With LDA in GPAW 26.7.0, the density of states near the Fermi level and net spin moment per atom were calculated for 7 films with (010) faces. The table collects the results. The geometries come from an earlier relaxation with PBE.

| crystal | crystal structure | film | DOS within 0.2 eV of the Fermi level (states/eV per atom) | net moment per atom (μB) |
|---|---|---|---|---|
| ScMnAu4(010) | C2/m | 7.2 Å | 0.59 | 0.709 |
| Cr2AsP(010) | – | 7 Å, P at the surface | 0.82 | 1.192 |
| CrAs(010) | – | 7 Å, As at the surface | 0.82 | 1.258 |
| Cr2SbAs(010) | – | 7 Å, Sb at the surface | 0.80 | 1.335 |
| CoNi2Ge3(010) | – | 10 Å, Co at the surface | 0.58 | 0.026 |
| HfTi2TaSi4(010) | – | 10 Å, Ta at the surface | 0.72 | 0.000 |
| Co9Cu(010) | Amm2 | 6.3 Å | 1.24 | 1.581 |

As a tendency, density of states near the Fermi level and net spin moment per atom rise together. Entries with a higher density of states near the Fermi level generally show a larger net spin moment per atom. Against this tendency, Cr2AsP(010) has a higher density of states near the Fermi level than Cr2SbAs(010) (0.82 states/eV per atom against 0.80 states/eV per atom) but a smaller net spin moment per atom (1.192 μB against 1.335 μB).

At the top end of the net spin moment per atom range stands Co9Cu(010) with 1.581 μB. The bottom end is HfTi2TaSi4(010) with 0.000 μB. The 3 crystals that contain chromium have a mean net spin moment per atom of 1.262 μB. For the others, the mean is 0.579 μB.